**Longitudinal speed of sound and mean nearest-neighbour distance across crystals with the zinc-blende structure, computed values**

The table below lists the longitudinal speed of sound and mean nearest-neighbour distance of 13 crystals with the zinc-blende structure, all calculated with WC in GPAW.

| crystal | longitudinal speed of sound (km/s) | mean nearest-neighbour distance (Å) |
|---|---|---|
| HgTe | 2.8 | 2.82 |
| MgTe | 3.7 | 2.79 |
| MgS | 6.3 | 2.45 |
| ScN | 7.8 | 2.10 |
| AlP | 7.9 | 2.37 |
| InAs | 4.0 | 2.63 |
| SiSn | 5.0 | 2.60 |
| MgSe | 4.5 | 2.57 |
| ZnTe | 3.8 | 2.62 |
| SiGe | 6.3 | 2.41 |
| TaC | 5.5 | 2.08 |
| InP | 4.8 | 2.54 |
| TiC | 7.6 | 2.03 |

The highest longitudinal speed of sound belongs to AlP (7.9 km/s), the lowest longitudinal speed of sound to HgTe (2.8 km/s). If you compare two crystals from the table, the one with the larger mean nearest-neighbour distance usually has the lower longitudinal speed of sound. The tendency does not hold for AlP and TaC. The mean nearest-neighbour distance of AlP is larger, 2.37 Å compared with 2.08 Å, but its longitudinal speed of sound, 7.9 km/s, is higher than that of TaC, 5.5 km/s. The mean nearest-neighbour distance of ScN (2.10 Å) is very close to that of TaC (2.08 Å), while the longitudinal speed of sound is clearly different: 7.8 km/s for ScN and 5.5 km/s for TaC. The longitudinal speed of sound falls step by step in the series MgS 6.3 km/s, MgSe 4.5 km/s, MgTe 3.7 km/s, where only one element changes, each time to the one below it in the same group. If we split the table into the 3 crystals that contain tellurium and the rest, the mean longitudinal speed of sound comes out at 3.4 km/s and 6.0 km/s respectively.